For 10 crystals of space group R-3 that contain oxygen, we collect here the net spin moments per atom as calculated with r2SCAN using VASP 6.6.1. All calculations start from structures that had already been relaxed with PBE+U. The mean atomic mass is included for reference. It follows from the formula and is not an outcome of the calculations.

| crystal | mean atomic mass (u) | net moment per atom (μB) |
|---|---|---|
| BaV2Ni2O8 | 37 | 0.00 |
| BaMn4Cr3O12 | 35 | 1.20 |
| SrV2P2O8 | 29 | 0.00 |
| Mn3CdO7 | 35 | 0.82 |
| SrMn2Ni2O8 | 34 | 0.00 |
| BaCr2Co2O8 | 37 | 0.31 |
| LiTi2Ni6O13 | 30 | 0.32 |
| Na6Cr6NiO14 | 27 | 0.67 |
| KMnSbO4 | 40 | 0.00 |
| Mn7SnO12 | 35 | 1.35 |

Knowing the net spin moment per atom of a crystal here tells us little about its mean atomic mass.